Each row is one of 10 crystals with the wurtzite structure, and the columns give its lattice parameter a and maximum zone-centre phonon frequency without LO shift as calculated with SevenNet-0 using SevenNet 0.13.0.

| crystal | a (Å) | max. phonon at Γ, no LO shift (cm⁻¹) |
|---|---|---|
| BN | 2.56 | 1375 |
| ZnSe | 4.05 | 196 |
| GaAs | 4.06 | 220 |
| CdSe | 4.39 | 167 |
| InC | 3.70 | 459 |
| AlAs | 4.04 | 307 |
| CdO | 3.67 | 419 |
| MnO | 3.47 | 414 |
| InAs | 4.37 | 189 |
| HgSe | 4.43 | 157 |

Among these crystals, BN has the smallest lattice parameter a (2.56 Å) and HgSe the largest (4.43 Å). Where the maximum zone-centre phonon frequency without LO shift is higher, the lattice parameter a is usually smaller. MnO and InC break the rule: InC has a higher maximum zone-centre phonon frequency without LO shift (459 cm⁻¹ against 414 cm⁻¹) and still a larger lattice parameter a (3.70 Å against 3.47 Å). The 3 crystals that contain selenium have a mean lattice parameter a of 4.29 Å, the others one of 3.70 Å. A series in which one element moves down its group shows the lattice parameter a increasing at every step: ZnSe 4.05 Å, CdSe 4.39 Å, HgSe 4.43 Å.